**Results for crystals with the half-Heusler structure: maximum atomic spin moments**

Below are maximum atomic spin moments for 21 crystals with the half-Heusler structure, as obtained from calculations with PBE in FLEUR. Prior to these calculations, all structures had been relaxed with PBEsol. Mean atomic masses are derived from the formulas, not from the calculations.

```
crystal,max. spin moment of an atom (μB),mean atomic mass (u)
VNiSi,0.706,46
TiCoSb,0.064,76
NiCuPt,0.682,106
MnPtSb,3.769,124
NbCoSb,0.911,91
DyNiSb,4.809,114
GdPtBi,6.968,187
GdNiSb,6.960,113
MnPtP,3.649,94
MnPtSn,3.638,123
GdPtSb,6.973,158
MnCoS,3.199,49
DyPtBi,4.794,189
CoNiSi,1.102,49
MnGaPt,3.594,107
TbNiSb,5.921,113
GdNiBi,6.966,142
HoNiSb,3.707,115
MnCoSb,3.184,79
MnPtAs,3.710,108
TiFeSb,0.966,75
```

Of all entries, GdPtSb shows the largest maximum atomic spin moment (6.973 μB) and TiCoSb the smallest (0.064 μB). The data show a tendency for mean atomic mass to increase with maximum atomic spin moment: entries with a larger maximum atomic spin moment mostly have a higher mean atomic mass.

MnCoS and NiCuPt do not follow this tendency. MnCoS has the larger maximum atomic spin moment (3.199 μB against 0.682 μB), but its mean atomic mass is lower (49 u against 106 u). GdNiSb and MnPtSb also depart from the tendency. GdNiSb has the larger maximum atomic spin moment, 6.960 μB compared with 3.769 μB, but its mean atomic mass of 113 u is lower than the 124 u of MnPtSb. GdPtBi and GdNiSb are nearly matched in maximum atomic spin moment, at 6.968 μB and 6.960 μB. Their mean atomic mass values, 187 u and 113 u, are not. Going down the group in MnPtP 3.649 μB, MnPtAs 3.710 μB, MnPtSb 3.769 μB, the maximum atomic spin moment becomes larger each time. Averaged over the 4 entries that contain gadolinium, the maximum atomic spin moment is 6.967 μB, compared with 2.847 μB for the rest.